The table lists the substitution energy and maximum gap near the Fermi level of 8 point defects in crystals that contain arsenic. All values were calculated with r2SCAN in GPAW 26.7.0.

| crystal | crystal structure | defect | substitution energy (eV) | max. gap near the Fermi level (eV) |
|---|---|---|---|---|
| Ga3AgAs2Se2 | P-4m2 | Hg-doped, cell of 32 atoms | 0.824 | 0.23 |
| BAs | zinc blende | P-doped, cell of 54 atoms | -0.642 | 1.37 |
| K4ZnAsP | R3m | Cs-doped, cell of 28 atoms | 0.177 | 1.17 |
| CoAsS | P2_13 | Sb-doped, cell of 24 atoms | 0.619 | 1.06 |
| NbAsO5 | P4/nmm | Si-doped, cell of 28 atoms | -2.855 | 4.04 |
| CdAs2 | I4_122 | Au-doped, cell of 24 atoms | 1.160 | 0.27 |
| Al5As3P2 | R3m | Pb-doped, cell of 30 atoms | 2.500 | 0.92 |
| MgGeAs2 | I-42d | In-doped, cell of 32 atoms | 0.356 | 1.17 |

Of all crystals here, Pb-doped Al5As3P2 has the highest substitution energy, with 2.500 eV. At the other end is Si-doped NbAsO5, with -2.855 eV. In most cases, a larger maximum gap near the Fermi level comes with a lower substitution energy. An exception is Pb-doped Al5As3P2. Its maximum gap near the Fermi level of 0.92 eV is larger than the 0.23 eV of Hg-doped Ga3AgAs2Se2. Its substitution energy of 2.500 eV is higher than the 0.824 eV of Hg-doped Ga3AgAs2Se2.